**Results for crystals of two elements: density of states near the Fermi level and Fermi velocity**

I computed the density of states near the Fermi level and Fermi velocity for 10 crystals of two elements with r2SCAN+rVV10, using VASP, and collect the results in the following table. I took the crystal structures from earlier relaxations with r2SCAN. I did not calculate the mean atomic mass. It is fixed by the chemical formula alone.

```
crystal	structure	DOS within 0.2 eV of the Fermi level (states/eV per atom)	mean Fermi velocity (×10⁵ m/s)	mean atomic mass (u)
TaW	Cmme	0.68	6.015	182
CaHg3	Cu3Au type	0.46	8.824	160
RhGe	wurtzite	0.47	6.801	88
YSe	rock salt	0.49	8.568	84
HfBe2	P6/mmm	0.49	5.586	66
MoP	WC type	0.38	6.367	63
NiSi	Pmmn	0.26	6.053	43
Al2Cu	antifluorite	0.27	11.818	39
CoSi2	fluorite	0.32	7.867	38
YC2	I4/mmm	0.24	9.659	38
```

Crystals with a higher density of states near the Fermi level mostly have a higher mean atomic mass as well. I note an exception in HfBe2 and CaHg3: HfBe2 has the higher density of states near the Fermi level (0.49 states/eV per atom, against 0.46 states/eV per atom for CaHg3), while its mean atomic mass of 66 u is lower than the 160 u of CaHg3.